Table of crystals of three elements with their computed band gap and mean nearest-neighbour distance

What you see in the table are the band gap and mean nearest-neighbour distance of 9 crystals of three elements, calculated with rSCAN using VASP 6.6.1. The mean atomic mass is just the formula's atomic masses averaged, so it is not an output of the calculations.

```
crystal  structure  band gap (eV)  mean atomic mass (u)  mean nearest-neighbour distance (Å)
AgHF2         R-3m            1.9                    37                                1.464
LiGaO2      P4/mmm            1.8                    27                                1.907
NaNbO3        P4mm            2.1                    33                                2.042
V2GeC     P6_3/mmc            0.0                    47                                2.177
TaNb3N4       Pmmm            0.0                    64                                2.182
Nb5MoN6      P-6m2            0.0                    54                                2.222
YZn2Cu     Heusler            0.0                    71                                2.802
K2AuP         Cmcm            1.1                    77                                2.850
HgPbSe2       R-3m            0.0                   141                                2.947
```

If you sort by mean atomic mass, the mean nearest-neighbour distance tends to climb along with it. It is a tendency, not a strict rule. Not every pair fits. For AgHF2 the mean atomic mass is 37 u and for LiGaO2 it is 27 u, so AgHF2 is ahead there. Its mean nearest-neighbour distance, however, is smaller: 1.464 Å for AgHF2, 1.907 Å for LiGaO2. The mean nearest-neighbour distance is largest for HgPbSe2 (2.947 Å) and smallest for AgHF2 (1.464 Å).